The table below lists the layer spacing, mean nearest-neighbour distance and energy above the bulk of 15 sheets that contain tellurium, all calculated with PET-MAD-S 1.6+D3(BJ) in UPET.

```
crystal           form  layer spacing (Å)  mean nearest-neighbour distance (Å)  energy above the bulk (J/m²)
Bi2Te3        3 layers              10.59                                 3.09                         0.332
Bi3SbTe6      3 layers              10.58                                 3.05                         0.338
BiSb5Te9      2 layers              10.53                                 3.02                         0.347
Bi3SbTe3Se3   2 layers              10.07                                 2.92                         0.341
BiSbTe2S      2 layers              10.02                                 2.93                         0.393
Sb4Te3Se2S    2 layers              10.00                                 2.87                         0.336
Sb6Te4Se4S    2 layers               9.96                                 2.87                         0.352
InSbTe2Se     3 layers               9.87                                 2.92                         0.387
Bi2Sb4Te3Se6  2 layers               9.83                                 2.86                         0.349
AlGaTe2       2 layers               8.52                                 2.57                         0.266
GaTe          4 layers               8.45                                 2.54                         0.276
Ga2TeSe       4 layers               8.19                                 2.50                         0.292
Ga6TeSe3S2    2 layers               8.02                                 2.43                         0.300
GaTeCl        3 layers               7.24                                 2.33                         0.236
Mo2TeSe3      2 layers               6.73                                 2.55                         0.451
```

The largest layer spacing in the table belongs to Bi2Te3 (10.59 Å), the smallest to Mo2TeSe3 (6.73 Å). Crystals with a larger mean nearest-neighbour distance tend to have a larger layer spacing as well, although the trend is not without exceptions.

An exception is found in InSbTe2Se and Sb4Te3Se2S, where the crystal with the larger mean nearest-neighbour distance, InSbTe2Se (2.92 Å against 2.87 Å), has the smaller layer spacing, 9.87 Å against 10.00 Å. One more exception involves Mo2TeSe3 and Ga2TeSe. If we compare the two, the mean nearest-neighbour distance of Mo2TeSe3 is larger, 2.55 Å against 2.50 Å. Its layer spacing, however, is smaller: 6.73 Å for Mo2TeSe3 and 8.19 Å for Ga2TeSe. With 2.54 Å and 2.55 Å, GaTe and Mo2TeSe3 are close in mean nearest-neighbour distance, yet their layer spacing is 8.45 Å and 6.73 Å respectively.